Calculated effective electron mass and transverse speed of sound of crystals that contain zinc

Listed here are the effective electron mass and transverse speed of sound of 7 crystals that contain zinc. Each value was computed with PBE+D3(BJ) in CP2K 2026.2.

```
crystal   structure  electron mass (mₑ)  transverse speed of sound (km/s)
ZnHgS2       P6_3mc                 0.1                             1.833
Zn4Te3Se      P-43m                 0.1                             2.068
ZnSnO3          R32                 0.2                             2.855
ZnO       rock salt                 0.2                             3.140
Mg4ZnSe5       I4/m                 0.3                             3.234
ZnSiN2          R3m                 0.3                             4.422
Mg4ZnO5        I4/m                 0.3                             5.205
```

Crystals with a higher transverse speed of sound mostly have a larger effective electron mass too.